We calculated band gap, mean nearest-neighbour distance and density for 11 crystals that contain calcium. The method was r2SCAN and the program was VASP. The results are collected in the table below. The mean atomic mass follows from the formula alone. No calculation of the crystal is needed for it.

| crystal | structure | band gap (eV) | mean atomic mass (u) | mean nearest-neighbour distance (Å) | density (g/cm³) |
|---|---|---|---|---|---|
| SrCa | P4/mmm | 0.0 | 64 | 4.12 | 2.13 |
| CaSb2 | Cmcm | 0.0 | 95 | 3.12 | 5.45 |
| SrCaNi8Sn4 | I422 | 0.0 | 77 | 2.59 | 7.65 |
| CaAg | CsCl type | 0.0 | 74 | 3.19 | 4.90 |
| Ba3Ca | Cu3Au type | 0.0 | 113 | 4.41 | 3.09 |
| CaCdHg6S8 | P-42m | 0.5 | 101 | 2.57 | 6.28 |
| SrCa2SbN | P4/mmm | 0.6 | 61 | 2.68 | 4.08 |
| CaY2Te4 | P2/m | 1.0 | 104 | 3.08 | 4.94 |
| CaC2 | P4_2/mnm | 2.3 | 21 | 1.66 | 2.05 |
| CaMg3H8 | Immm | 3.3 | 10 | 1.96 | 1.48 |
| CaTi2O5 | Cmcm | 3.3 | 27 | 1.86 | 3.00 |

Sorting the rows by mean nearest-neighbour distance reveals a pattern. Crystals whose mean nearest-neighbour distance is larger tend to have a band gap that is smaller, though not in every case. CaY2Te4 and SrCaNi8Sn4 go against this tendency. CaY2Te4 has the larger mean nearest-neighbour distance of the two (3.08 Å and 2.59 Å), but its band gap of 1.0 eV is larger than that of SrCaNi8Sn4, which is 0.0 eV. The largest mean nearest-neighbour distance in this set belongs to Ba3Ca, and the smallest mean nearest-neighbour distance belongs to CaC2. Their values are 4.41 Å and 1.66 Å.